**Calculated volume per atom, net spin moment per atom and band gap of crystals of space group Cmm2 that contain oxygen**

The table below lists the volume per atom, net spin moment per atom and band gap of 7 crystals of space group Cmm2 that contain oxygen, calculated with PBE in VASP.

| crystal | volume per atom (Å³) | net moment per atom (μB) | band gap (eV) |
|---|---|---|---|
| TiNbV2O8 | 10.74 | 0.25 | 0.000 |
| Ti2VMoO8 | 10.79 | 0.25 | 0.000 |
| Ti2IrRuO8 | 10.79 | 0.07 | 0.000 |
| Ti2NbVO8 | 10.92 | 0.17 | 0.000 |
| Ta2NbVO8 | 11.70 | 0.28 | 0.000 |
| HfTaNbVO8 | 11.96 | 0.25 | 0.000 |
| HfTiTaNbO8 | 11.99 | 0.16 | 0.000 |

Of the crystals listed, HfTiTaNbO8 has the largest volume per atom, at 11.99 Å³, and TiNbV2O8 has the smallest, at 10.74 Å³. Knowing the volume per atom of a crystal in this table gives little indication of its net spin moment per atom. The 3 crystals that contain tantalum have a mean volume per atom of 11.88 Å³, compared with 10.81 Å³ for the rest. With PBE, calculated band gaps tend to fall below the measured values.